The table lists the density and volume per atom of 11 crystals that contain oxygen, calculated with PET-OMat-S+D3(BJ) in UPET 0.3.1. The mean atomic mass column derives from the formula of each crystal, not from the calculations.

| crystal | density (g/cm³) | volume per atom (Å³) | mean atomic mass (u) |
|---|---|---|---|
| Li2O (antifluorite) | 2.15 | 7.71 | 9.96 |
| Na2ZnSi2O6 (Fdd2) | 3.09 | 12.87 | 23.96 |
| Ti2NbVO8 (Cm) | 4.01 | 12.67 | 30.63 |
| TiO2 (Pbca) | 4.08 | 10.83 | 26.62 |
| TaNbV2O10 (Pm) | 5.03 | 12.63 | 38.27 |
| NaBiO2 (P6_3/mmc) | 5.78 | 18.95 | 65.99 |
| BaTiO3 (R3m) | 5.89 | 13.15 | 46.64 |
| La2O3 (Pbcn) | 6.35 | 17.04 | 65.16 |
| Y3TaO7 (Cmcm) | 6.41 | 13.19 | 50.88 |
| TaAlO4 (P-4m2) | 7.58 | 9.93 | 45.32 |
| InBiO2 (P6_3/mmc) | 7.76 | 19.05 | 88.95 |

A higher mean atomic mass tends to go with a higher density in this table. NaBiO2 departs from this tendency: its mean atomic mass is higher than that of TaAlO4 (65.99 u against 45.32 u), yet its density is lower (5.78 g/cm³ against 7.58 g/cm³). Although NaBiO2 has the heavier atoms, it has the lower density. The reason is the volume per atom: 18.95 Å³ for NaBiO2 against 9.93 Å³ for TaAlO4. The extra room more than offsets the extra mass. Of all entries, InBiO2 reaches the highest density (7.76 g/cm³), while Li2O shows the lowest (2.15 g/cm³).